**Single layers: computed minimum direct gap and mean nearest-neighbour distance**

For 8 single layers, the minimum direct gap and mean nearest-neighbour distance were calculated with RPBE+D3 using GPAW. The values are given below.

| crystal | minimum direct gap (eV) | mean nearest-neighbour distance (Å) |
|---|---|---|
| AlBN2 | 3.29 | 1.55 |
| AlBP2 | 1.83 | 1.98 |
| AlBAs2 | 1.58 | 2.08 |
| InTe | 1.56 | 2.84 |
| Bi2Te2Se | 1.33 | 3.04 |
| SnSe2 | 1.17 | 2.75 |
| SbAsTe2Se | 0.89 | 2.90 |
| InSbTe2Se | 0.72 | 2.95 |

A larger mean nearest-neighbour distance mostly goes together with a smaller minimum direct gap in this table. An exception is found for Bi2Te2Se and SbAsTe2Se: Bi2Te2Se has the larger mean nearest-neighbour distance of the two (3.04 Å against 2.90 Å), yet its minimum direct gap is larger (1.33 eV against 0.89 eV). The 3 crystals that contain boron have a mean minimum direct gap of 2.23 eV. For the remaining crystals it is 1.13 eV. In terms of minimum direct gap, AlBN2 comes out on top with 3.29 eV, and InSbTe2Se at the bottom with 0.72 eV.